Surface energy and mean nearest-neighbour distance of films with (001) faces that contain nitrogen

Each row of the table is one of 8 films with (001) faces that contain nitrogen, and the columns give the surface energy and mean nearest-neighbour distance. These values were obtained by calculation with PBE in Quantum ESPRESSO.

```json
[
  {"crystal": "LaNiBN(001)", "crystal structure": "P4/nmm", "film": "7.5 Å", "surface energy (J/m²)": 0.835, "mean nearest-neighbour distance (Å)": 1.9261},
  {"crystal": "YN(001)", "crystal structure": "rock salt", "film": "7.4 Å", "surface energy (J/m²)": 1.001, "mean nearest-neighbour distance (Å)": 2.3735},
  {"crystal": "TiN(001)", "crystal structure": "rock salt", "film": "4.3 Å", "surface energy (J/m²)": 1.345, "mean nearest-neighbour distance (Å)": 2.0497},
  {"crystal": "ZrN(001)", "crystal structure": "rock salt", "film": "11.5 Å", "surface energy (J/m²)": 1.372, "mean nearest-neighbour distance (Å)": 2.2503},
  {"crystal": "Zr2HfN3(001)", "crystal structure": "I4/mmm", "film": "13.7 Å", "surface energy (J/m²)": 1.478, "mean nearest-neighbour distance (Å)": 2.2341},
  {"crystal": "TaNO(001)", "crystal structure": "P2_1/c", "film": "10.3 Å", "surface energy (J/m²)": 1.564, "mean nearest-neighbour distance (Å)": 1.9698},
  {"crystal": "TaNb2CN2(001)", "crystal structure": "Immm", "film": "14.2 Å", "surface energy (J/m²)": 1.647, "mean nearest-neighbour distance (Å)": 2.1557},
  {"crystal": "Zr3CN2(001)", "crystal structure": "Immm", "film": "9.9 Å", "surface energy (J/m²)": 2.361, "mean nearest-neighbour distance (Å)": 2.2376}
]
```

Scanning the surface energy column, you will find the largest value for Zr3CN2(001), at 2.361 J/m², and the smallest for LaNiBN(001), at 0.835 J/m². If you look for a link between mean nearest-neighbour distance and surface energy here, you will not find a clear one. Even with nearly equal mean nearest-neighbour distance, at 2.2341 Å for Zr2HfN3(001) and 2.2376 Å for Zr3CN2(001), the two crystals differ clearly in surface energy, which is 1.478 J/m² and 2.361 J/m².